### The volume per atom, effective electron mass, effective hole mass and band gap of crystals of space group Cmc2_1 from calculation

The table below lists the volume per atom, effective electron mass, effective hole mass and band gap of 16 crystals of space group Cmc2_1, all calculated with PBEsol in VASP.

```
crystal    volume per atom (Å³)  electron mass (mₑ)  hole mass (mₑ)  band gap (eV)
Mg3Ge2O7                    9.6               0.372           3.917           3.15
Na2GeO3                    13.9               0.419           3.307           3.04
LiGe2N3                    11.1               0.303           0.815           2.92
Sr2Nb2O7                   13.7               0.899           1.851           2.64
Mg3TeSe2                   28.3               0.176           0.529           2.37
Na2GeS3                    24.8               0.424           1.299           2.37
Li2SnS3                    21.9               0.459           0.700           2.17
Li2S3                      18.1               0.590           1.136           1.41
CsKS3                      29.5               0.698           3.078           1.39
RbKS3                      27.5               0.602           2.518           1.31
YInPb2Se5                  26.7               0.258           0.408           1.26
Ba2InSbS5                  26.0               0.276           0.710           1.07
Si2As2O                    19.7               0.375           0.608           0.99
Zn2CdSe3                   24.2               0.081           0.225           0.96
Cs2Se3                     36.0               0.488           1.590           0.68
CsRbSe3                    34.3               0.451           1.376           0.58
```

The volume per atom is largest for Cs2Se3 (36.0 Å³) and smallest for Mg3Ge2O7 (9.6 Å³). Crystals with a larger band gap tend to have a smaller volume per atom, although the trend is not strict. One exception is worth pointing out: Mg3TeSe2 has a larger band gap than Si2As2O (2.37 eV against 0.99 eV), but its volume per atom is larger, 28.3 Å³ compared with 19.7 Å³. We see a further exception when CsKS3 is compared with Zn2CdSe3. Here CsKS3 has the larger band gap, 1.39 eV against 0.96 eV for Zn2CdSe3. Its volume per atom, however, is larger: 29.5 Å³ for CsKS3 and 24.2 Å³ for Zn2CdSe3.